Calculations with r2SCAN+rVV10 in VASP 6.6.1 gave the maximum gap near the Fermi level and maximum atomic spin moment of the 7 point defects in crystals that contain oxygen in this table.

| crystal | crystal structure | defect | max. gap near the Fermi level (eV) | max. spin moment of an atom (μB) |
|---|---|---|---|---|
| NiIClO8 | R3 | N-doped, cell of 33 atoms | 1.23 | 1.695 |
| Mg3Sn5O8 | P4mm | Ga-doped, cell of 32 atoms | 0.59 | 0.291 |
| PbO | P4/nmm | In-doped, cell of 32 atoms | 0.89 | 0.258 |
| NiH2O2 | P-3m1 | H vacancy, cell of 44 atoms | 2.13 | 1.678 |
| MgO | rock salt | Mg vacancy, cell of 53 atoms | 5.59 | 0.187 |
| ZrO2 | P4_2/nmc | Sc-doped, cell of 24 atoms | 4.38 | 0.079 |
| LaLuO3 | Pnma | 8.33% Cl | 3.92 | 0.203 |

- As a tendency, the maximum atomic spin moment is smaller where the maximum gap near the Fermi level is larger.
- N-doped NiIClO8 breaks this tendency: its maximum gap near the Fermi level is larger than that of Ga-doped Mg3Sn5O8 (1.23 eV against 0.59 eV), yet its maximum atomic spin moment is larger (1.695 μB against 0.291 μB).
- The Mg vacancy in MgO has the largest maximum gap near the Fermi level in the table, 5.59 eV. Ga-doped Mg3Sn5O8 has the smallest maximum gap near the Fermi level, 0.59 eV.